# Surface energy, mean nearest-neighbour distance and work function of films with (100) faces that contain scandium

Here 17 films with (100) faces that contain scandium appear with their surface energy, mean nearest-neighbour distance and work function, each computed with PBEsol using the unnamed code.

```
crystal         crystal structure    film  surface energy (J/m²)  mean nearest-neighbour distance (Å)  work function (eV)
Sc3RuC4(100)                 Immm   8.2 Å                    2.3                                1.846                3.62
Sc4InN5(100)                 C2/m   9.2 Å                    3.3                                2.070                3.52
Sc4AlN5(100)                 C2/m  18.0 Å                    3.6                                2.101                3.22
Sc3In2N5(100)                C2/m   9.2 Å                    2.5                                2.147                5.16
Sc5AlN6(100)                 C2/m  19.9 Å                    1.2                                2.153                3.39
YSc2In2N5(100)               C2/m  14.0 Å                    2.3                                2.199                5.05
Sc2SeS2(100)                I-4m2   9.4 Å                    0.8                                2.482                5.35
ScPd7As2(100)              I4/mmm   6.0 Å                    1.4                                2.515                4.46
Sc2AlSi2(100)              P4/mbm  13.1 Å                    1.6                                2.539                3.59
ScZnPd(100)                  Cmcm   6.4 Å                    1.6                                2.635                4.00
ScVSn2(100)                Pmn2_1   6.4 Å                    0.9                                2.657                3.77
Sc5GeTe4(100)                I4/m  13.7 Å                    0.9                                2.734                3.32
Y4ScAs5(100)                 I4/m   9.0 Å                    1.1                                2.735                4.06
LiSc(100)                  P4/nmm   9.6 Å                    1.0                                2.970                3.15
YScSb(100)                 P4/nmm  10.7 Å                    1.3                                3.022                3.54
LaScSb(100)                I4/mmm   6.7 Å                    1.1                                3.072                3.15
La3Sc(100)                   Imm2   9.0 Å                    0.9                                3.373                2.89
```

The table shows a tendency for the mean nearest-neighbour distance to decrease as the surface energy increases. Compare YScSb(100) with Sc2SeS2(100): YScSb(100) has the higher surface energy (1.3 J/m² versus 0.8 J/m²) but the larger mean nearest-neighbour distance (3.022 Å versus 2.482 Å).